The table below lists the net spin moment per atom and density of 8 crystals of space group P2/m, all calculated with PBEsol in VASP.

| crystal | net moment per atom (μB) | density (g/cm³) |
|---|---|---|
| Cr2CuS4 | 0.72 | 4.5 |
| TaFeS2O2 | 0.00 | 6.4 |
| Cr3RuAs4 | 0.93 | 7.4 |
| Co5Si3Ge2 | 0.22 | 7.9 |
| Co5Cu | 1.33 | 9.4 |
| CoAg | 0.84 | 10.1 |
| Fe2NiPt | 1.56 | 12.4 |
| Co2PtRh | 1.15 | 13.3 |

The density and the net spin moment per atom tend to rise together: where the density is higher, the net spin moment per atom is mostly larger too. TaFeS2O2 and Cr2CuS4 go against this: TaFeS2O2 has the higher density of the two (6.4 g/cm³ against 4.5 g/cm³), yet its net spin moment per atom is smaller (0.00 μB against 0.72 μB). Among the entries, Fe2NiPt has the largest net spin moment per atom at 1.56 μB, while TaFeS2O2 has the smallest, at 0.00 μB.